Calculated band gaps for crystals of space group Pm

For 6 crystals of space group Pm we calculated the band gaps with vdW-DF2 in SIESTA 5.4.2, and the table collects the results. The crystal structures were relaxed beforehand with PBE, and these calculations start from those structures. Unlike the other columns, the mean atomic mass is fixed by the formula alone.

```
crystal      band gap (eV)  mean atomic mass (u)
Si5GeN8               3.98                    23
Al2GaBSb4             0.00                    78
Al2GaBP4              1.05                    32
Al2GaBAs4             0.61                    54
Mn2Rh2Bi3Sb           0.00                   133
Al2GaBN4              3.92                    24
```

The band gap decreases steadily in Al2GaBN4 3.92 eV, Al2GaBP4 1.05 eV, Al2GaBAs4 0.61 eV, Al2GaBSb4 0.00 eV, where one element steps down its group in the periodic table. The mean atomic mass and the band gap mostly pull in opposite directions here. Where the mean atomic mass is higher, the band gap is usually smaller.

It is worth remembering that some of these crystals exist only on paper, and calculations of this kind do not show which of them can be made.